The table below lists the formation energy, maximum atomic spin moment and volume per atom of 15 crystals that contain chromium. All values were calculated with PBE+U in VASP.

| crystal | structure | formation energy (eV/atom) | max. spin moment of an atom (μB) | volume per atom (Å³) |
|---|---|---|---|---|
| Na3Cr2BiO6 | C2/m | −1.996 | 2.97 | 12.37 |
| Y2CrNiO6 | P2_1/c | −2.870 | 2.60 | 11.23 |
| Cr3Co9O16 | C222 | −1.490 | 3.00 | 10.51 |
| CrIn6Sn2O9 | Fm-3m | −1.450 | 3.96 | 17.08 |
| Mn3CrO8 | P6_3mc | −1.828 | 3.20 | 10.69 |
| Mn2CrSO7 | P2_1 | −1.867 | 4.61 | 14.52 |
| VMn2Cr3O8 | C2/m | −2.352 | 4.57 | 11.42 |
| Y2MgCrO6 | P2_1/c | −3.260 | 2.07 | 11.29 |
| Ba5V3Cr2O15 | Cm | −2.816 | 2.86 | 13.54 |
| CrIn2Fe3O9 | Ama2 | −1.883 | 4.25 | 11.77 |
| Li8Cr2Cu3O10 | P1 | −1.766 | 2.91 | 10.28 |
| NaCrFeF6 | P1 | −2.917 | 3.79 | 13.22 |
| SrCr3Pb2O9 | Fmm2 | −2.071 | 2.85 | 12.00 |
| MgMnCr4O8 | I-4m2 | −2.480 | 4.56 | 11.09 |
| CsCrAgF6 | Imma | −2.568 | 2.87 | 17.75 |

Of all the crystals listed, CsCrAgF6 has the largest volume per atom, at 17.75 Å³. The smallest value belongs to Li8Cr2Cu3O10, at 10.28 Å³. In this table there is no clear relation between the volume per atom and the formation energy. VMn2Cr3O8 and Y2MgCrO6 have nearly the same volume per atom (11.42 Å³ and 11.29 Å³) but clearly different formation energies: −2.352 eV/atom and −3.260 eV/atom.